This page gathers substitution energy and distance to the site's neighbours for 11 point defects in crystals that contain bromine. None of these numbers are measured. They come from PET-OMat-S calculations run in UPET.

```
crystal     crystal structure                             defect  substitution energy (eV)  mean distance to neighbours (Å)
Li2BrCl                  Imma         Se-doped, cell of 32 atoms                     2.342                           2.6094
Na3BrO                  Pm-3m          S-doped, cell of 40 atoms                     1.445                           3.0944
RbSn2AsBr2              P-6m2          S-doped, cell of 24 atoms                     0.946                           3.2570
K2Na3Br5               I4/mmm         Rb-doped, cell of 50 atoms                     0.137                           3.3296
Li4BrCl3                 Cmmm         Se-doped, cell of 32 atoms                     2.370                           2.5670
La3GaBr3                Pm-3m         Cl-doped, cell of 28 atoms                    -0.511                           3.0065
Ti2Br3Cl3                   –  Ru-doped, sheet, cell of 32 atoms                     3.648                           2.4681
CdBr2                       –  Ga-doped, sheet, cell of 36 atoms                     1.131                           2.7730
MoAsBr                      –  Cl-doped, sheet, cell of 36 atoms                    -0.644                           2.4542
Cs2SnI4Br2             I4/mmm         Te-doped, cell of 36 atoms                     2.194                           2.8566
LiBrO4                      –  Cl-doped, sheet, cell of 24 atoms                    -1.563                           1.4636
```

Ru-doped Ti2Br3Cl3 comes out on top in substitution energy, at 3.648 eV, while Cl-doped LiBrO4 sits at the bottom with -1.563 eV. Knowing the distance to the site's neighbours of one of these crystals tells you little about its substitution energy. Averaged over the 3 crystals that contain chlorine, the substitution energy is 2.787 eV, compared with 0.392 eV for the rest.